### Computed mean nearest-neighbour distance and density of selected crystals that contain nickel

The mean nearest-neighbour distance and density shown for the following 8 crystals that contain nickel were obtained by calculation, with PET-MAD-S 1.6 as the method and UPET as the code.

```
crystal            mean nearest-neighbour distance (Å)  density (g/cm³)
CoNiSi4 (R-3m)                                   2.277              5.0
Ni4Si3Ge (Pm)                                    2.281              6.6
Ni7PdSi4Ge4 (Pm)                                 2.305              7.3
AlNi4As3 (P-6m2)                                 2.396              7.3
YNi2P2 (I4/mmm)                                  2.400              6.4
NbNi2Ge (Pmmn)                                   2.467              8.8
Al5NiCuPt2 (P3m1)                                2.473              7.3
In6Ni3Ag (P3m1)                                  2.627              8.7
```

The highest density in the table belongs to NbNi2Ge, at 8.8 g/cm³, and the lowest to CoNiSi4, at 5.0 g/cm³. In most cases, a crystal whose density is higher also has a larger mean nearest-neighbour distance.

Compare Ni7PdSi4Ge4 with YNi2P2: the density is 7.3 g/cm³ for Ni7PdSi4Ge4 and 6.4 g/cm³ for YNi2P2, so Ni7PdSi4Ge4 has the higher density. Its mean nearest-neighbour distance, however, is smaller, 2.305 Å against 2.400 Å. Of the crystals listed, 3 contain silicon. Their mean density is 6.3 g/cm³, compared with 7.7 g/cm³ for the others.